Calculated density of states near the Fermi level and maximum zone-centre phonon frequency without LO shift across crystals that contain gold

This table gathers 11 crystals that contain gold and gives the density of states near the Fermi level and maximum zone-centre phonon frequency without LO shift of each, as r2SCAN predicts them in the unnamed plane-wave code.

| crystal | structure | DOS within 0.2 eV of the Fermi level (states/eV per atom) | max. phonon at Γ, no LO shift (cm⁻¹) |
|---|---|---|---|
| CdAu2GeTe4 | I-42m | 0.07 | 208.41 |
| ScAu2 | cubic Laves | 1.14 | 231.66 |
| Au2Pt | Immm | 0.37 | 135.66 |
| Li2AuP | P6_3/mmc | 0.07 | 433.16 |
| TiAu4 | I4/m | 0.65 | 202.13 |
| Zn2CuAu | Heusler | 0.23 | 166.70 |
| MnAu | CsCl type | 0.41 | 163.16 |
| AgAu2Pd | F-43m | 0.27 | 159.26 |
| Cu2Au | cubic Laves | 0.31 | 333.62 |
| Zn2AgAu | Heusler | 0.23 | 148.84 |
| AlCu2Au | Heusler | 0.25 | 240.20 |

Between Au2Pt, at 135.66 cm⁻¹, and Li2AuP, at 433.16 cm⁻¹, lie the maximum zone-centre phonon frequencies without LO shift of all the other crystals. In these crystals, the maximum zone-centre phonon frequency without LO shift does not follow the density of states near the Fermi level in any clear way.